Point defects in crystals that contain tantalum: calculated change in volume per atom and distance to the site's neighbours

The change in volume per atom and distance to the site's neighbours given here for 13 point defects in crystals that contain tantalum are results of PBEsol calculations run in VASP.

```
crystal     crystal structure                      defect  change in volume (%)  mean distance to neighbours (Å)
Ti2TaSi3C6               P3m1                     4.17% N                -0.352                            1.974
Ta3SbO10                 Pmm2                        5% F                 1.730                            2.036
Ta2VO6               P4_2/mnm  Rh-doped, cell of 36 atoms                 0.631                            2.136
Ta3W3N4                  P4mm                     12.5% O                 0.215                            2.211
TaWN2                    Pmm2                       25% O                 2.160                            2.263
TiTa2C3                I4/mmm  Zr-doped, cell of 30 atoms                 1.491                            2.264
TaNb3N4                  Imm2                    8.33% Bi                 2.471                            2.408
TaNb3As2P2                 C2                      25% Se                 1.256                            2.594
TaNbO5                   P2/m                       5% As                -0.911                            2.644
TaNbSb2                    P1                      25% Ti                -0.166                            2.753
TaAl3                  I4/mmm                    6.67% Zn                -0.154                            2.804
Ta2WMo2                  I4mm                      10% Pb                 1.233                            2.849
Ta                        bcc                    12.5% Zr                 2.310                            2.864
```

The distance to the site's neighbours and the change in volume per atom appear unrelated across these crystals. The largest change in volume per atom in the table belongs to TaNb3N4 with 8.33% Bi, at 2.471 %, and the smallest to TaNbO5 with 5% As, at -0.911 %.